Calculated elastic constant C11, elastic constant C44, formation energy and Young's modulus of crystals of the Cu3Au type

We consider 19 crystals of the Cu3Au type. Their elastic constant C11, elastic constant C44, formation energy and Young's modulus were calculated at the PBE level with Quantum ESPRESSO and are listed in the table.

| crystal | C11 (GPa) | C44 (GPa) | formation energy (eV/atom) | Young's modulus (GPa) |
|---|---|---|---|---|
| AuSn3 | 62.99 | 13.40 | 0.037 | 19 |
| ZnAu3 | 144.51 | 24.47 | -0.126 | 51 |
| LaTl3 | 65.05 | 23.66 | -0.341 | 52 |
| Fe3Pd | 161.48 | 56.66 | 0.056 | 53 |
| LaPb3 | 66.97 | 26.73 | -0.448 | 55 |
| LaSn3 | 79.89 | 34.94 | -0.570 | 70 |
| ZrCd3 | 97.64 | 51.03 | -0.109 | 84 |
| ScGa3 | 125.68 | 33.45 | -0.497 | 93 |
| Al3Rh | 202.92 | 41.08 | -0.493 | 120 |
| MnZn3 | 121.92 | 69.68 | -0.021 | 121 |
| AuPd3 | 202.56 | 70.61 | -0.053 | 129 |
| Zr3Al | 148.12 | 74.44 | -0.307 | 141 |
| Pd3Sn | 211.36 | 70.27 | -0.489 | 154 |
| ScAl3 | 175.47 | 70.13 | -0.464 | 163 |
| VZn3 | 179.66 | 88.53 | -0.044 | 170 |
| AgPt3 | 261.42 | 82.99 | 0.030 | 172 |
| AlNi3 | 245.95 | 131.39 | -0.435 | 226 |
| AgMo3 | 273.44 | 146.18 | 0.408 | 229 |
| NbRh3 | 400.56 | 181.50 | -0.535 | 373 |

The elastic constant C44 does not follow the formation energy in any evident way here. The 3 crystals that contain lanthanum have a mean formation energy of -0.453 eV/atom, the others one of -0.190 eV/atom. The values of the formation energy span a range between LaSn3, at -0.570 eV/atom, and AgMo3, at 0.408 eV/atom.